Computed band gap on the k-point mesh and net spin moment per atom for crystals of space group Aea2

For 10 crystals of space group Aea2, the band gap on the k-point mesh and net spin moment per atom were calculated with r2SCAN, using VASP 6.6.1. The results are given in the following table. The crystal structures had been relaxed beforehand with PBE+U. A gap below 0.1 eV counts as zero. The mean atomic mass given in the table was not a result of the calculations but followed directly from the chemical formula.

| crystal | mean atomic mass (u) | gap on the k-point mesh (eV) | net moment per atom (μB) |
|---|---|---|---|
| SrCaMnF6 | 33 | 4.3 | 0.000 |
| Li4FeAgO4 | 26 | 2.0 | 0.500 |
| BaSrNiF6 | 44 | 1.8 | 0.222 |
| BaSrFeF6 | 44 | 1.6 | 0.444 |
| SrTa2Cr2O9 | 50 | 1.2 | 0.429 |
| Li5MnO4 | 15 | 1.1 | 0.400 |
| Cr2MoO6 | 33 | 0.9 | 0.666 |
| Cr2SnO6 | 35 | 0.4 | 0.444 |
| Li4NiCuO4 | 21 | 0.1 | 0.300 |
| SrNb2Ni2O9 | 38 | 0.0 | 0.428 |

Of the crystals in the table, Cr2MoO6 had the largest net spin moment per atom, at 0.666 μB, and SrCaMnF6 the smallest, at 0.000 μB. Within this set of crystals, the band gap on the k-point mesh and the net spin moment per atom showed no clear connection.